We calculated the mean nearest-neighbour distance and electron affinity of 15 films that contain germanium with PBEsol, using Quantum ESPRESSO 7.5. The results are collected in the table.

\begin{tabular}{lrrrr}
\hline
crystal & crystal structure & film & mean nearest-neighbour distance (Å) & electron affinity (eV) \\
\hline
Ge5Te2Se2S(11-20) & R3m & 4.0 Å & 2.57 & 3.96 \\
GeSnPbC(11-20) & P3m1 & 4.0 Å & 2.23 & 4.05 \\
Sc2GeTe2Se2(100) & Imm2 & 11.2 Å & 2.62 & 4.23 \\
Sc2GeTe4(100) & I-4m2 & 11.7 Å & 2.78 & 4.40 \\
Hf3Ge2O10(001) & – & 8 Å, Ge at the surface & 1.89 & 4.47 \\
MgGeO3(001) & Pnma & 7.4 Å & 1.90 & 4.85 \\
Si2GeC(010) & Cm & 8.5 Å & 1.99 & 4.88 \\
SiGeO4(010) & Pc & 7.1 Å & 1.63 & 4.91 \\
ZnGeN2(11-20) & R3m & 6.4 Å & 1.84 & 4.95 \\
TiGeO4(100) & Cmmm & 6.4 Å & 1.83 & 5.17 \\
Si2GeN4(010) & P2\_1/m & 4.5 Å & 1.70 & 5.24 \\
Zn2GeO4(110) & I-42d & 7.6 Å & 1.81 & 5.25 \\
Al2Ga2GeO8(001) & C2/m & 15.2 Å & 1.83 & 5.28 \\
Ge3N4(0001) & P6\_3/m & 4.6 Å & 1.79 & 5.67 \\
GeSnO4(100) & P-42\_1m & 4.6 Å & 1.81 & 5.88 \\
\hline
\end{tabular}

In most cases, the crystals with the larger electron affinity showed the smaller mean nearest-neighbour distance. The trend did not hold for Al2Ga2GeO8(001) and SiGeO4(010): Al2Ga2GeO8(001) had the larger electron affinity (5.28 eV, against 4.91 eV for SiGeO4(010)), but its mean nearest-neighbour distance, 1.83 Å, was larger than that of SiGeO4(010), 1.63 Å. The largest mean nearest-neighbour distance in the table was found for Sc2GeTe4(100), at 2.78 Å. The smallest mean nearest-neighbour distance was that of SiGeO4(010), at 1.63 Å.